Here we turn to 15 crystals of space group Pm-3m. Their formation energy and mean nearest-neighbour distance, as calculated with r2SCAN in GPAW 26.7.0, are listed in the table that follows.

| crystal | formation energy (eV/atom) | mean nearest-neighbour distance (Å) |
|---|---|---|
| YC6 | 2.076 | 1.53 |
| SrC6 | 1.938 | 1.54 |
| ScAl3N4 | -1.445 | 2.10 |
| NaLi3H4 | -0.364 | 2.14 |
| ScPt3B | -0.683 | 2.29 |
| Y3InN4 | -1.442 | 2.42 |
| Al4AsP3 | -0.339 | 2.55 |
| YGa6 | 0.452 | 2.56 |
| CaGa6 | 0.158 | 2.60 |
| LiGa2Pd | -0.464 | 2.65 |
| Y3PbC | -0.776 | 2.65 |
| Sr3SiO | -1.468 | 2.73 |
| Cd3SnS4 | -0.641 | 2.76 |
| Ge3PbTe4 | -0.064 | 3.06 |
| Sn3PbTe4 | -0.313 | 3.20 |

Setting the formation energy beside the mean nearest-neighbour distance, we see no recognizable trend in the values of this table. Of the crystals in the table, YC6 has the highest formation energy, 2.076 eV/atom, and Sr3SiO the lowest, -1.468 eV/atom. Averaging over the 3 crystals that contain carbon, we obtain a formation energy of 1.079 eV/atom, whereas the rest of the table gives -0.551 eV/atom.